Mean nearest-neighbour distance and density across crystals of two elements

The table lists mean nearest-neighbour distance and density for 11 crystals of two elements, calculated with PET-MAD-S 1.6 in UPET. Mean atomic mass follows directly from composition and needs no calculation.

| crystal | mean nearest-neighbour distance (Å) | mean atomic mass (u) | density (g/cm³) |
|---|---|---|---|
| V2W3 (C2/m) | 2.630 | 130.7 | 14.42 |
| InSn (Cmme) | 3.222 | 116.8 | 7.27 |
| YZr2 (R-3m) | 3.209 | 90.5 | 5.77 |
| Ge2Sn (P-3m1) | 2.565 | 88.0 | 5.37 |
| Ru2Ge3 (P-4c2) | 2.417 | 84.0 | 9.11 |
| TiCd (P4/nmm) | 2.865 | 80.1 | 7.06 |
| Ga2Se3 (Imm2) | 2.386 | 75.3 | 4.94 |
| ZnCu (NiAs type) | 2.571 | 64.5 | 8.56 |
| TiGe (NiAs type) | 2.627 | 60.2 | 5.60 |
| Sc2O3 (P-3m1) | 2.099 | 27.6 | 4.16 |
| AlH3 (Cmcm) | 1.705 | 7.5 | 1.27 |

At the top of the mean nearest-neighbour distance range is InSn with 3.222 Å. At the bottom is AlH3 with 1.705 Å. Crystals with a higher mean atomic mass mostly have a larger mean nearest-neighbour distance as well. An exception: Ru2Ge3 has a higher mean atomic mass than TiGe (84.0 u, 60.2 u), while its mean nearest-neighbour distance of 2.417 Å is smaller than the 2.627 Å of TiGe.